## Lattice parameter c and density of states near the Fermi level of crystals of space group P-6

Below are 15 crystals of space group P-6 with their lattice parameter c and density of states near the Fermi level. Each value was calculated in the unnamed code with PBEsol.

```
crystal       c (Å)  DOS within 0.2 eV of the Fermi level (states/eV per atom)
Ti3Ni3SiGe2  3.6782                                                       0.62
Ta3Co3SiGe2  3.6578                                                       0.76
Ti3Co3SiGe2  3.7255                                                       0.77
Pd6Si2Ge     3.4428                                                       0.21
Co6SiGe2     2.6474                                                       1.33
TaVMoP3      3.2015                                                       0.47
Ta2WN3       2.8860                                                       0.37
TaReMoP3     3.1765                                                       0.35
Ni6SiGe2     2.7957                                                       0.41
Pd6SiGe2     3.4552                                                       0.21
HfTaVN3      2.8479                                                       0.34
Pt6SiGe2     3.5060                                                       0.20
TiTaVN3      2.8019                                                       0.26
Pt6Si2Ge     3.5456                                                       0.20
Hf3Co3SiGe2  3.8319                                                       0.66
```

The density of states near the Fermi level decreases step by step down the group: Ni6SiGe2 0.41 states/eV per atom, Pd6SiGe2 0.21 states/eV per atom, Pt6SiGe2 0.20 states/eV per atom. In this table, the lattice parameter c says little about the density of states near the Fermi level. Mean density of states near the Fermi level: 0.88 states/eV per atom for the 4 crystals that contain cobalt, 0.33 states/eV per atom for the others.